### Calculated band gap and density for crystals of space group Fd-3m

All values in the following table come from LDA calculations in Quantum ESPRESSO 7.5 and give the band gap and density of 8 crystals of space group Fd-3m.

| crystal | band gap (eV) | density (g/cm³) |
|---|---|---|
| Ti2C | 0.0 | 4.7 |
| V2C | 0.0 | 6.0 |
| TaW | 0.0 | 18.8 |
| Co | 0.0 | 9.3 |
| SnO2 | 1.7 | 3.0 |
| GeO2 | 3.0 | 2.8 |
| CO2 | 4.0 | 2.4 |
| SiO2 | 5.3 | 2.0 |

The density and the band gap broadly move in opposite directions here, with a higher density typically paired with a smaller band gap. Splitting the table helps here: the 4 crystals that contain oxygen reach a mean band gap of 3.5 eV, and the remaining ones 0.0 eV.